Below are density of states near the Fermi level and work function of 8 films that contain arsenic, all computed with revPBE using GPAW 26.7.0. Prior to these runs, each structure was relaxed with PBE.

```
crystal          crystal structure                    film  DOS within 0.2 eV of the Fermi level (states/eV per atom)  work function (eV)
CoNiAs2(11-20)                   –  7 Å, Co at the surface                                                        0.6                 4.8
NiAs(11-20)                      –  7 Å, Ni at the surface                                                        0.6                 4.8
MnNiAs2(11-20)                   –  7 Å, Mn at the surface                                                        0.7                 4.6
Cu2As(100)                  P4/nmm                   9.6 Å                                                        0.3                 4.4
TiAlAs(010)                   Fdd2                   6.7 Å                                                        0.9                 3.9
Na2Fe2SnAs(100)                  –  8 Å, Sn at the surface                                                        0.9                 3.4
Na2GaFe2As(100)                  –  8 Å, Ga at the surface                                                        0.7                 3.2
NaFeAs(100)                      –  8 Å, As at the surface                                                        0.5                 3.1
```

Sorting by the density of states near the Fermi level gives no clear trend in the work function. The 3 crystals that contain iron have a mean work function of 3.2 eV, the others one of 4.5 eV.